## Crystals that contain cobalt: transverse speed of sound, elastic constant C13, elastic constant C12 and elastic constant C11

Below are the transverse speed of sound, elastic constant C13, elastic constant C12 and elastic constant C11 of 9 crystals that contain cobalt. The calculations used MEAM as implemented in LAMMPS.

| crystal | transverse speed of sound (km/s) | C13 (GPa) | C12 (GPa) | C11 (GPa) |
|---|---|---|---|---|
| Co2Cu (I4/mmm) | 2.92 | 144.2 | 101.62 | 289 |
| FeCo4Ni3 (P3m1) | 3.16 | 137.6 | 150.06 | 327 |
| CoNi3 (R-3m) | 3.23 | 127.5 | 136.44 | 344 |
| Co5Pd (P4/mmm) | 3.28 | 160.4 | 133.29 | 360 |
| Mn4FeCo3 (P4/mmm) | 2.23 | 157.5 | 171.67 | 182 |
| MnCo4Ni3 (P-4m2) | 3.02 | 152.5 | 154.49 | 268 |
| CoCu2 (I4/mmm) | 2.65 | 136.5 | 81.36 | 254 |
| Fe3Co2Ni (P-3m1) | 2.81 | 108.0 | 146.88 | 345 |
| Co2Ni (I4/mmm) | 3.15 | 157.8 | 109.30 | 333 |

- Of all entries, Co5Pd has the highest transverse speed of sound (3.28 km/s) and Mn4FeCo3 the lowest transverse speed of sound (2.23 km/s).
- The elastic constant C11 and the transverse speed of sound tend to rise together: a higher elastic constant C11 usually comes with a higher transverse speed of sound.
- The tendency does not hold for Fe3Co2Ni and FeCo4Ni3. Although Fe3Co2Ni has a higher elastic constant C11 (345 GPa against 327 GPa), its transverse speed of sound of 2.81 km/s is lower than the 3.16 km/s of FeCo4Ni3.
- The mean transverse speed of sound is 2.73 km/s among the 3 crystals that contain iron and 3.04 km/s among the rest.